Calculated density, minimum optical phonon frequency and maximum zone-centre phonon frequency without LO shift of crystals that contain phosphorus

This table holds density, minimum optical phonon frequency and maximum zone-centre phonon frequency without LO shift for 8 crystals that contain phosphorus. The calculations used PBEsol as implemented in the unnamed code.

```
crystal            density (g/cm³)  min. optical phonon at Γ (cm⁻¹)  max. phonon at Γ, no LO shift (cm⁻¹)
AlB5As2P4 (P3m1)             3.644                            73.31                                855.56
Ga3P2N (P3m1)                4.614                            70.11                                571.56
Al2AsP (Pm)                  3.071                            68.87                                428.29
Ga4AsP3 (Amm2)               4.477                            65.69                                356.09
GaIn2As2P (I-4m2)            5.242                            56.72                                311.77
Ga6SbAs3P2 (P3m1)            5.037                            34.46                                355.49
Zr4P4C (I4/mmm)              3.915                            28.47                                404.96
Al2In4Sb3P3 (Cm)             4.830                            28.09                                359.32
```

The highest density is found for GaIn2As2P (5.242 g/cm³), the lowest density for Al2AsP (3.071 g/cm³). Where the maximum zone-centre phonon frequency without LO shift is higher, the density is usually lower. The trend fails for Ga3P2N and Zr4P4C. Ga3P2N has the higher maximum zone-centre phonon frequency without LO shift of the two, 571.56 cm⁻¹ against 404.96 cm⁻¹. Still, its density is higher, at 4.614 g/cm³ against 3.915 g/cm³.